The values of mean nearest-neighbour distance and Debye temperature below were calculated, not measured. They cover 10 crystals that contain niobium and were obtained with vdW-DF-cx in SIESTA. The mean atomic mass is not a result of the calculations. It follows from the formula.

| crystal | structure | mean nearest-neighbour distance (Å) | elastic Debye temperature (K) | mean atomic mass (u) |
|---|---|---|---|---|
| TaNb | CsCl type | 2.845 | 252.3 | 136.9 |
| CsNbSe3 | cubic perovskite | 2.785 | 284.7 | 92.5 |
| NbIr3 | Cu3Au type | 2.752 | 462.2 | 167.4 |
| NbRh3 | Cu3Au type | 2.729 | 510.9 | 100.4 |
| NbMo2 | Fmmm | 2.713 | 432.4 | 94.9 |
| LiNbCl6 | R-3 | 2.394 | 262.0 | 39.1 |
| BaNb2PbO6 | Fm-3m | 2.207 | 433.8 | 62.6 |
| BaSrNb2O6 | Fm-3m | 2.200 | 549.4 | 50.7 |
| BaCaNb2O6 | Fm-3m | 2.191 | 558.4 | 45.9 |
| LiNbO3 | R3c | 1.928 | 545.5 | 29.6 |

Crystals with a larger mean nearest-neighbour distance mostly have a lower Debye temperature. One exception involves NbIr3 and LiNbCl6. Of the two, NbIr3 has the larger mean nearest-neighbour distance, 2.752 Å to 2.394 Å. Its Debye temperature, at 462.2 K, is higher than the 262.0 K of LiNbCl6. NbRh3 and BaNb2PbO6 are another exception. NbRh3 has the larger mean nearest-neighbour distance, at 2.729 Å against 2.207 Å. Yet its Debye temperature is higher, at 510.9 K against 433.8 K. Averaged over the 4 crystals that contain oxygen, the Debye temperature is 521.8 K. The remaining crystals give 367.4 K.

Whether all of these crystals can be made is not shown by the calculations. Some exist only on paper.